Using UPET with PET-OMat-S, we calculated the volume per atom and shear modulus of 11 crystals of space group P-6 that contain silicon, and the results are collected in the table.

\begin{tabular}{lrr}
\hline
crystal & volume per atom (Å³) & shear modulus (GPa) \\
\hline
Fe6SiGeSn & 13.245 & 36.84 \\
Zr3Si3N8 & 13.824 & 36.86 \\
Sc6SiSnB & 20.147 & 43.49 \\
Pd3Pt3Si2Ge & 15.061 & 51.76 \\
Al2Ru3W3Si & 14.706 & 52.97 \\
Zr6SiSnB & 19.794 & 57.60 \\
Hf6SiSnB & 19.093 & 68.81 \\
Ti6SiSnB & 15.835 & 78.48 \\
Pd3W3Si2Ge & 14.874 & 83.09 \\
Ta3Co3SiGe2 & 13.962 & 85.82 \\
Ti3Co3Si2Ge & 13.216 & 88.97 \\
\hline
\end{tabular}

In this set, knowing the volume per atom of a crystal says little about its shear modulus. For Ti6SiSnB 15.835 Å³, Zr6SiSnB 19.794 Å³, Hf6SiSnB 19.093 Å³, where one element moves down its group, the volume per atom does not move consistently one way.